**Computed Young's modulus and maximum zone-centre phonon frequency without LO shift for crystals of space group Immm**

Using SevenNet at the SevenNet-0 level, I obtained the Young's modulus and maximum zone-centre phonon frequency without LO shift of 20 crystals of space group Immm, as listed below.

```
crystal,Young's modulus (GPa),"max. phonon at Γ, no LO shift (cm⁻¹)"
Na3Ag2F5,39.8,266.3
Rb2NbAsP,42.9,198.8
Rb2MoAsP,57.8,207.0
Y2TaP3O,97.3,555.8
Fe2NiCu2,122.7,222.1
TiNbV2O8,162.9,689.8
W2MoSi6,167.4,347.7
Co4Ni,167.7,246.7
VW3Si8,184.1,366.5
Y3In2N5,202.7,506.2
Gd2TiN3,209.2,474.7
Zr2NbO6,214.7,534.8
Hf2Nb2SiN5,234.2,573.7
YSc2Ga2N5,253.0,666.7
SiGe2SnO8,263.9,818.3
YSc2N3,268.1,546.5
ZrSi2SnO8,301.2,856.9
HfSi2SnO8,319.6,871.2
TiSi2SnO8,323.6,854.0
Ta2NbC3,344.9,533.2
```

In this table Ta2NbC3 has the highest Young's modulus, 344.9 GPa, and Na3Ag2F5 the lowest, 39.8 GPa. Crystals with a higher maximum zone-centre phonon frequency without LO shift mostly have a higher Young's modulus as well.

I note an exception in TiNbV2O8 and Ta2NbC3: TiNbV2O8 has the higher maximum zone-centre phonon frequency without LO shift (689.8 cm⁻¹, against 533.2 cm⁻¹ for Ta2NbC3), while its Young's modulus of 162.9 GPa is lower than the 344.9 GPa of Ta2NbC3. Likewise, Y2TaP3O has a higher maximum zone-centre phonon frequency without LO shift than VW3Si8 (555.8 cm⁻¹ against 366.5 cm⁻¹), but I find its Young's modulus to be lower: 97.3 GPa against 184.1 GPa. The mean Young's modulus is 66.0 GPa among the 3 crystals that contain phosphorus and 222.3 GPa among the others. Nearly the same maximum zone-centre phonon frequency without LO shift does not mean the same Young's modulus here: Y2TaP3O has 555.8 cm⁻¹ and 97.3 GPa, YSc2N3 has 546.5 cm⁻¹ and 268.1 GPa. Down the group, the Young's modulus goes up at some steps and down at others: TiSi2SnO8 323.6 GPa, ZrSi2SnO8 301.2 GPa, HfSi2SnO8 319.6 GPa.